The band gaps of 7 crystals that contain bismuth were obtained from LDA calculations run in Elk, and the results are tabulated here. Before these calculations, all structures had been relaxed with rev-vdW-DF2. The mean atomic mass was obtained from the formula of each crystal, not from the calculations.

| crystal | structure | mean atomic mass (u) | band gap (eV) |
|---|---|---|---|
| WMoBi2I2 | P-6m2 | 158.59 | 0.00 |
| LiBiO2 | P4mm | 61.98 | 1.51 |
| AgBiHN | R3m | 82.97 | 0.46 |
| Ge2BiSbTe5 | P3m1 | 123.78 | 0.40 |
| GeBi2Sb2Te7 | P-3m1 | 135.61 | 0.21 |
| GaGe2BiTe5 | P3m1 | 118.00 | 0.00 |
| GeBi4Te7 | P-3m1 | 150.15 | 0.36 |

Crystals with a higher mean atomic mass mostly had a smaller band gap. The tendency did not hold for GeBi4Te7 and GaGe2BiTe5. GeBi4Te7 had a mean atomic mass of 150.15 u and a band gap of 0.36 eV, while GaGe2BiTe5 had 118.00 u and 0.00 eV, so the higher mean atomic mass came with the larger band gap.